### Computed Fermi velocity and degree of spin polarisation near the Fermi level of crystals of two elements

For 6 crystals of two elements, the Fermi velocity and degree of spin polarisation near the Fermi level were calculated with r2SCAN+rVV10 using the unnamed code, and the results are collected in the table. The geometries came from an earlier relaxation with PBEsol.

```
crystal	mean Fermi velocity (×10⁵ m/s)	degree of spin polarisation (%)
CoRu (P4/mmm)	4.41	21
FeNi (P4/mmm)	5.51	52
GaFe3 (Cu3Au type)	3.68	51
FeNi2 (I4/mmm)	4.71	52
NiPd (P4/mmm)	3.31	78
MnPt3 (Cu3Au type)	4.94	23
```

The values did not reveal any clear link between the Fermi velocity and the degree of spin polarisation near the Fermi level. Of the crystals in the table, FeNi had the highest Fermi velocity, at 5.51 ×10⁵ m/s, and NiPd the lowest Fermi velocity, at 3.31 ×10⁵ m/s.